For 14 films that contain fluorine we calculated the ionisation energy and minimum direct gap with LDA, using VASP, and the results are collected in the following table. All structures used here had first been relaxed with PBEsol.

```
crystal         crystal structure                    film  ionisation energy (eV)  minimum direct gap (eV)
SrCa2F6(100)               I4/mmm                   7.8 Å                    7.07                      5.8
NaAsF6(001)                 Fm-3m                  12.1 Å                    9.99                      4.9
SrPbF4(001)                     –  8 Å, Sr at the surface                    6.61                      4.6
PbF2(001)                       –  8 Å, Pb at the surface                    6.73                      4.5
SrCdF4(11-20)                R-3m                   4.0 Å                    7.45                      4.4
CsF(110)                rock salt                   6.3 Å                    5.32                      4.2
SnPbF4(001)                     –  8 Å, Sn at the surface                    6.63                      4.0
CdPbF4(001)                     –  8 Å, Cd at the surface                    7.59                      3.9
BaIF(100)                  P4/nmm                  13.8 Å                    5.38                      3.7
PbClF(100)                 P4/nmm                   6.1 Å                    6.46                      3.4
SnF2(001)                P4_12_12                  10.2 Å                    5.72                      2.8
Sr2Ca2H7F(010)                  –  14 Å, F at the surface                    4.02                      2.7
LaTeF(100)                 P4/nmm                  10.6 Å                    4.52                      1.2
BaCdAsF(100)               P4/nmm                  13.1 Å                    3.77                      0.9
```

The minimum direct gap spans from 0.9 eV for BaCdAsF(100) to 5.8 eV for SrCa2F6(100). The ionisation energy and the minimum direct gap mostly rise together here. Not every pair fits. CdPbF4(001) has an ionisation energy of 7.59 eV and SrPbF4(001) one of 6.61 eV, so the ionisation energy of CdPbF4(001) is higher, but the minimum direct gap of CdPbF4(001) is smaller: 3.9 eV, compared with 4.6 eV for SrPbF4(001). PbClF(100) and CsF(110) are another exception: PbClF(100) has the higher ionisation energy (6.46 eV against 5.32 eV), yet its minimum direct gap is smaller, at 3.4 eV compared with 4.2 eV.